# Maximum atomic spin moment and gap between filled and empty levels in a set of point defects in crystals that contain sodium

For 15 point defects in crystals that contain sodium the calculated maximum atomic spin moment and gap between filled and empty levels are given below. The calculations used PBE and were run in SIESTA. Before these calculations, all structures were relaxed with PBEsol.

\begin{tabular}{lrrrr}
\hline
crystal & crystal structure & defect & max. spin moment of an atom (μB) & gap between filled and empty levels (eV) \\
\hline
Na2MnCl4 & Pbam & Cu interstitial, cell of 29 atoms & 4.501 & 0.0 \\
NaLiAsPN4 & I-4 & Li vacancy, cell of 31 atoms & 0.111 & 0.0 \\
Na3AlP2 & Ibam & Al vacancy, cell of 23 atoms & 0.531 & 0.0 \\
Cs2NaCl3 & P-3m1 & Na vacancy, cell of 23 atoms & 0.132 & 0.0 \\
NaLaScNbO6 & C2/m & Ba-doped, cell of 40 atoms & 0.174 & 0.0 \\
Na2CO3 & C2/m & 25\% B & 0.272 & 0.0 \\
NaScO2 & R-3m & Sc vacancy, cell of 27 atoms & 0.359 & 0.0 \\
Na3SbO3 & I-43m & Na vacancy, cell of 27 atoms & 0.121 & 0.1 \\
Na2GeO3 & Cmc2\_1 & Al-doped, cell of 36 atoms & 0.399 & 0.1 \\
NaCl & rock salt & Cl vacancy, cell of 31 atoms & 0.123 & 0.3 \\
NaCrO2 & R-3m & F-doped, cell of 28 atoms & 3.040 & 0.4 \\
NaHO & P2\_1/m & N-doped, cell of 24 atoms & 0.790 & 0.5 \\
NaRhO2 & R-3m & H interstitial, cell of 29 atoms & 0.560 & 0.6 \\
NaNO2 & Imm2 & S-doped, cell of 32 atoms & 0.508 & 0.7 \\
Na3VO4 & I-42m & V vacancy, cell of 31 atoms & 0.261 & 0.8 \\
\hline
\end{tabular}

The Cu interstitial in Na2MnCl4 has the largest maximum atomic spin moment here, at 4.501 μB, and the Li vacancy in NaLiAsPN4 the smallest, at 0.111 μB. There is no clear link between gap between filled and empty levels and maximum atomic spin moment in this set.